## Calculated band gaps of crystals that contain hafnium

Listed here are 6 crystals that contain hafnium with their band gaps. The values were calculated with PBE, using SIESTA. The crystal structures had previously been relaxed with r2SCAN. The column of mean atomic mass is fixed by the formula of each crystal and is not a computed result.

| crystal | structure | mean atomic mass (u) | band gap (eV) |
|---|---|---|---|
| SrCaZrHfO6 | F-43m | 49.3 | 3.4 |
| HfTiO4 | C2/m | 48.4 | 3.2 |
| Ba2HfTiO6 | Pmm2 | 59.7 | 2.3 |
| HfTiSi2 | P2_1/m | 70.6 | 0.0 |
| Hf2CN | Pm | 95.7 | 0.0 |
| ZrHf3Al12 | Amm2 | 59.4 | 0.0 |

Crystals that contain oxygen, 3 in number, show a mean band gap of 3.0 eV, compared with 0.0 eV for the rest. On the whole, the mean atomic mass is lower where the band gap is larger. The tendency does not hold for SrCaZrHfO6 and HfTiO4. With a band gap of 3.4 eV, SrCaZrHfO6 exceeds HfTiO4 (3.2 eV), while its mean atomic mass of 49.3 u is higher than the 48.4 u of HfTiO4.